Table of surface energy and mean nearest-neighbour distance for films with (001) faces

This memo covers 14 films with (001) faces. For each one the table gives the surface energy and mean nearest-neighbour distance, calculated with LDA in CP2K.

```json
[
  {"crystal": "LaC2(001)", "crystal structure": "I4/mmm", "film": "16.3 Å", "surface energy (J/m²)": 1.08, "mean nearest-neighbour distance (Å)": 1.705},
  {"crystal": "ZrB12(001)", "crystal structure": "Fm-3m", "film": "11.1 Å", "surface energy (J/m²)": 4.17, "mean nearest-neighbour distance (Å)": 1.730},
  {"crystal": "Al2O3(001)", "crystal structure": "C2/m", "film": "10.9 Å", "surface energy (J/m²)": 1.94, "mean nearest-neighbour distance (Å)": 1.747},
  {"crystal": "MgF2(001)", "crystal structure": "rutile", "film": "7.7 Å", "surface energy (J/m²)": 1.37, "mean nearest-neighbour distance (Å)": 1.914},
  {"crystal": "Ti2N(001)", "crystal structure": "I4_1/amd", "film": "6.5 Å", "surface energy (J/m²)": 2.35, "mean nearest-neighbour distance (Å)": 2.019},
  {"crystal": "ZrN(001)", "crystal structure": "rock salt", "film": "13.8 Å", "surface energy (J/m²)": 1.79, "mean nearest-neighbour distance (Å)": 2.209},
  {"crystal": "NiSi(001)", "crystal structure": "P2_13", "film": "11.2 Å", "surface energy (J/m²)": 1.13, "mean nearest-neighbour distance (Å)": 2.281},
  {"crystal": "TiCoSi(001)", "crystal structure": "Pnma", "film": "10.2 Å", "surface energy (J/m²)": 3.19, "mean nearest-neighbour distance (Å)": 2.318},
  {"crystal": "CdO(001)", "crystal structure": "rock salt", "film": "7.1 Å", "surface energy (J/m²)": 0.85, "mean nearest-neighbour distance (Å)": 2.328},
  {"crystal": "Al4Ni3(001)", "crystal structure": "C2/m", "film": "4.5 Å", "surface energy (J/m²)": 1.81, "mean nearest-neighbour distance (Å)": 2.356},
  {"crystal": "TiCu2(001)", "crystal structure": "Cmcm", "film": "8.7 Å", "surface energy (J/m²)": 1.99, "mean nearest-neighbour distance (Å)": 2.516},
  {"crystal": "TiCu(001)", "crystal structure": "P4/nmm", "film": "11.7 Å", "surface energy (J/m²)": 2.90, "mean nearest-neighbour distance (Å)": 2.532},
  {"crystal": "Ni3Sn2Bi2(001)", "crystal structure": "C2/m", "film": "10.4 Å", "surface energy (J/m²)": 0.81, "mean nearest-neighbour distance (Å)": 2.541},
  {"crystal": "Al2GaAs3(001)", "crystal structure": "Immm", "film": "5.6 Å", "surface energy (J/m²)": 1.15, "mean nearest-neighbour distance (Å)": 2.573}
]
```

Of all entries, Al2GaAs3(001) shows the largest mean nearest-neighbour distance (2.573 Å), while LaC2(001) shows the smallest mean nearest-neighbour distance (1.705 Å). Knowing the surface energy of a crystal in this set tells me little about its mean nearest-neighbour distance.